### Substitution energy and maximum gap near the Fermi level for point defects in crystals that contain chlorine

The table below lists the substitution energy and maximum gap near the Fermi level of 10 point defects in crystals that contain chlorine, calculated at the PBE+D3(BJ) level with VASP 6.6.1.

\begin{tabular}{lrrrr}
\hline
crystal & crystal structure & defect & substitution energy (eV) & max. gap near the Fermi level (eV) \\
\hline
MgCl2 & CdI2 type & Ag-doped, cell of 27 atoms & 5.1 & 4.29 \\
CdCl2 & R-3m & Zn-doped, cell of 36 atoms & 0.1 & 3.46 \\
HfCl4 & P2/c & Se-doped, cell of 30 atoms & 2.8 & 2.36 \\
ZnCl2 & P4\_2/nmc & Sb-doped, cell of 24 atoms & 2.7 & 1.95 \\
HfTiCl8 & P2 & I-doped, cell of 30 atoms & 0.9 & 1.73 \\
BiSCl & Pnma & P-doped, cell of 24 atoms & 2.4 & 1.52 \\
Al2Cu2Bi2S3Cl8 & P6\_3/m & Sb-doped, cell of 34 atoms & 0.4 & 1.16 \\
Zr2TiSnN4Cl4 & Fmm2 & Ta-doped, cell of 36 atoms & 1.4 & 0.87 \\
WMoP2Cl2 & P3m1 & O-doped, cell of 24 atoms & -1.4 & 0.33 \\
TiAsCl & P3m1 & Sc-doped, −1\% biaxial strain in the (0001) plane, cell of 27 atoms & -0.6 & 0.21 \\
\hline
\end{tabular}

There is a general tendency for the substitution energy to be higher where the maximum gap near the Fermi level is larger. Zn-doped CdCl2 and P-doped BiSCl are an exception: the maximum gap near the Fermi level of Zn-doped CdCl2 is larger (3.46 eV against 1.52 eV), but its substitution energy of 0.1 eV is lower than that of P-doped BiSCl (2.4 eV). For substitution energy, the extremes are Ag-doped MgCl2 at 5.1 eV and O-doped WMoP2Cl2 at -1.4 eV, the former being the highest and the latter the lowest in the table.